### Films with (110) faces: minimum direct gap and electron affinity

The table below lists the minimum direct gap and electron affinity of 10 films with (110) faces, all calculated with HSE06 in VASP 6.6.1. The geometries used here were relaxed with PBEsol first.

```
crystal	crystal structure	film	minimum direct gap (eV)	electron affinity (eV)
CdS(110)	rock salt	13.3 Å	0.8	4.79
HgS(110)	zinc blende	10.4 Å	1.4	4.68
HfPtSn2Te8(110)	–	11 Å, Hf at the surface	0.6	4.64
InCuSe2(110)	I-42d	10.2 Å	1.5	4.18
Ga2SbP(110)	–	8 Å, Sb at the surface	1.1	3.71
ScPdSb(110)	half-Heusler	11.1 Å	0.3	3.70
AlAgS2(110)	I-42d	8.0 Å	3.3	3.55
Mg3BrF5(110)	–	10 Å, Br at the surface	2.4	3.27
ZnTe(110)	zinc blende	4.3 Å	3.2	2.61
Sc2Si2O7(110)	C2/m	15.2 Å	6.2	2.25
```

CdS(110) has the largest electron affinity in the table at 4.79 eV, and Sc2Si2O7(110) the smallest at 2.25 eV. There is a rough inverse trend. A larger minimum direct gap usually comes with a smaller electron affinity. HgS(110) and ScPdSb(110) go against this. HgS(110) has the larger minimum direct gap of the two (1.4 eV against 0.3 eV), yet its electron affinity is larger: 4.68 eV against 3.70 eV.